## Computed formation energy and lattice parameter a for crystals with the antifluorite structure

Listed below are 9 crystals with the antifluorite structure together with their formation energy and lattice parameter a. These values were obtained from vdW-DF-cx calculations in SIESTA.

\begin{tabular}{lrr}
\hline
crystal & formation energy (eV/atom) & a (Å) \\
\hline
Li2O & -1.935 & 4.70 \\
Rh2P & -0.695 & 5.52 \\
Mg2Ge & -0.301 & 6.43 \\
Rh2Sb & -0.086 & 6.03 \\
In2Sn & 0.062 & 7.19 \\
In2Ge & 0.111 & 6.86 \\
In2Bi & 0.119 & 7.46 \\
In2Pb & 0.169 & 7.32 \\
Cd2Pb & 0.264 & 7.00 \\
\hline
\end{tabular}

In general, crystals with a larger lattice parameter a also have a higher formation energy, although the relation is not strict. One exception is In2Bi, compared with Cd2Pb. Although the lattice parameter a of In2Bi is larger (7.46 Å against 7.00 Å), its formation energy (0.119 eV/atom) is lower than that of Cd2Pb (0.264 eV/atom). The 4 crystals that contain indium have a mean formation energy of 0.115 eV/atom, compared with −0.551 eV/atom for the remaining crystals.